**Calculated band gap and density of crystals that contain chlorine**

The table lists the band gap and density of 6 crystals that contain chlorine, all calculated with PW91 in SIESTA.

\begin{tabular}{lrrr}
\hline
crystal & structure & band gap (eV) & density (g/cm³) \\
\hline
Ta2Cl & C2/m & 0.000 & 12.1 \\
LaClO & P4/nmm & 4.073 & 5.3 \\
BaZrPCl & R3m & 0.000 & 4.8 \\
LaCl3 & P6\_3/m & 3.817 & 3.8 \\
RbKCl2 & P4/mmm & 5.004 & 2.3 \\
Li4H3ClO3 & P2\_1/m & 4.719 & 1.5 \\
\hline
\end{tabular}

Crystals with a higher density mostly have a smaller band gap. Compare LaClO and BaZrPCl. Although the density of LaClO is higher (5.3 g/cm³ against 4.8 g/cm³), its band gap (4.073 eV) is larger than the 0.000 eV of BaZrPCl.